Table: longitudinal speed of sound, minimum direct gap and elastic constant C11 of crystals that contain silicon

Below are 9 crystals that contain silicon with their longitudinal speed of sound, minimum direct gap and elastic constant C11. All values were calculated with PW91 in SIESTA 5.4.2.

```
crystal,longitudinal speed of sound (km/s),minimum direct gap (eV),C11 (GPa)
RuSi (P2_13),6.556,0.313,296.00
HfNiSi (half-Heusler),5.544,1.180,274.32
Ti2Pt2SiGe (P-4m2),5.219,0.864,262.79
Si3Ge5 (P-43m),5.936,0.600,126.40
MgSiN2 (I-42d),9.800,3.704,299.50
CrSi2 (P6_422),8.768,0.507,380.95
SiSn (P3m1),4.960,0.287,111.58
MgSiAs2 (I-42d),5.316,1.334,94.49
MgSiP2 (I-42d),7.194,1.403,114.83
```

Of all the crystals here, MgSiN2 has the highest longitudinal speed of sound (9.800 km/s) and SiSn the lowest (4.960 km/s). On the whole, crystals with a higher elastic constant C11 also have a higher longitudinal speed of sound, though not without exceptions. Take HfNiSi and MgSiP2, which do not fit: the elastic constant C11 of HfNiSi is higher (274.32 GPa, against 114.83 GPa for MgSiP2), whilst its longitudinal speed of sound is lower (5.544 km/s, against 7.194 km/s).